# Point defects in crystals that contain titanium: change in volume per atom, density of states near the Fermi level and distance to the site's neighbours

Shown below are 8 point defects in crystals that contain titanium with their change in volume per atom, density of states near the Fermi level and distance to the site's neighbours. All values were calculated with PBEsol using Quantum ESPRESSO 7.5.

```
crystal,crystal structure,defect,change in volume (%),DOS within 0.4 eV of the Fermi level (states/eV per atom),mean distance to neighbours (Å)
Ti2CO,R-3m,25% Hf,5.9,0.4,2.2364
ZrTiN2,P-6m2,25% Hf,2.7,0.3,2.2065
Hf2Ti3N5,R-3m,16.7% Zr,2.4,0.4,2.2747
Ti,P6/mmm,5.56% Sc,1.5,1.2,2.8835
Zr2TiN3,P-3m1,8.33% F,1.4,0.4,2.3691
HfTiVN3,P3m1,16.7% O,0.9,0.5,2.2755
TiN,rock salt,25% O,0.3,0.5,2.1047
Ti2Ag,I4/mmm,"Pt-doped, cell of 27 atoms",-0.7,0.7,2.8626
```

The density of states near the Fermi level ranges from 0.3 states/eV per atom for ZrTiN2 with 25% Hf to 1.2 states/eV per atom for Ti with 5.56% Sc. Crystals with a higher density of states near the Fermi level tend to have a smaller change in volume per atom. One counterexample is Ti with 5.56% Sc, whose density of states near the Fermi level of 1.2 states/eV per atom is higher than that of TiN with 25% O (0.5 states/eV per atom), although its change in volume per atom, 1.5 %, is larger than the 0.3 % of TiN with 25% O. Of the crystals listed, 5 contain nitrogen. Their mean density of states near the Fermi level is 0.4 states/eV per atom, while that of the others is 0.8 states/eV per atom.